# Mean nearest-neighbour distance, energy above the bulk and density of states near the Fermi level of sheets that contain tellurium, calculated values

We report the mean nearest-neighbour distance, energy above the bulk and density of states near the Fermi level of 14 sheets that contain tellurium. Each value was calculated with PBE+D3(BJ), as implemented in VASP 6.6.1.

| crystal | form | mean nearest-neighbour distance (Å) | energy above the bulk (J/m²) | DOS within 0.2 eV of the Fermi level (states/eV per atom) |
|---|---|---|---|---|
| Pt2TeS | 4 layers | 2.47 | 0.99 | 0.523 |
| Ni2TeS | single layer | 2.31 | 0.83 | 0.644 |
| Ni2TeSe | 4 layers | 2.37 | 0.80 | 0.740 |
| VTe2 | 2 layers | 2.68 | 0.65 | 0.669 |
| Ti2PTe2 | single layer | 2.58 | 0.64 | 0.509 |
| NbTeS | 4 layers | 2.58 | 0.64 | 1.013 |
| BaZrTe6 | single layer | 3.10 | 0.54 | 0.383 |
| HfVTe2Se2 | single layer | 2.62 | 0.53 | 0.490 |
| ZrTeSe | 5 layers | 2.75 | 0.51 | 0.254 |
| ZrHfTe2Se2 | single layer | 2.74 | 0.46 | 0.210 |
| ZrPtTeSe3 | 2 layers | 2.59 | 0.46 | 0.251 |
| SiTe2 | 3 layers | 2.71 | 0.45 | 0.474 |
| Hf2TeSe2S | single layer | 2.63 | 0.40 | 0.197 |
| HfSnTeSe3 | 2 layers | 2.72 | 0.39 | 0.218 |

Of the crystals in the table, NbTeS has the highest density of states near the Fermi level (1.013 states/eV per atom) and Hf2TeSe2S the lowest density of states near the Fermi level (0.197 states/eV per atom). A higher density of states near the Fermi level is, in most cases, accompanied by a higher energy above the bulk. Compared with Pt2TeS, NbTeS has a higher density of states near the Fermi level (1.013 states/eV per atom against 0.523 states/eV per atom) but a lower energy above the bulk (0.64 J/m² against 0.99 J/m²), contrary to the trend. The comparison of SiTe2 with ZrTeSe gives another counterexample. Of the two, SiTe2 has the higher density of states near the Fermi level, 0.474 states/eV per atom against 0.254 states/eV per atom. Its energy above the bulk, however, is lower than that of ZrTeSe, 0.45 J/m² against 0.51 J/m².